# Computed band gaps, crystals that contain oxygen

Calculations with LAK in VASP gave the band gaps shown below for 7 crystals that contain oxygen. Structural relaxation was done separately, with r2SCAN, prior to these calculations. Mean atomic mass is derived from the formula, not from the calculations.

```
crystal,structure,mean atomic mass (u),band gap (eV)
BiO2,rutile,80.3,0.00
Zn2CdHg3O6,P3m1,78.4,0.00
TiPbSeO2,P4/mmm,73.2,0.19
ZrHf3O8,Pmmm,62.9,4.11
LiAlPb2O6,P-31m,54.4,0.40
La2MgTiO6,P4/mmm,44.6,2.45
ZnO,P6_3mc,40.7,1.41
```

Most crystals with a higher mean atomic mass show a smaller band gap. The tendency does not hold for ZrHf3O8 and ZnO. Although ZrHf3O8 has the higher mean atomic mass, 62.9 u against 40.7 u, its band gap of 4.11 eV is larger than the 1.41 eV of ZnO.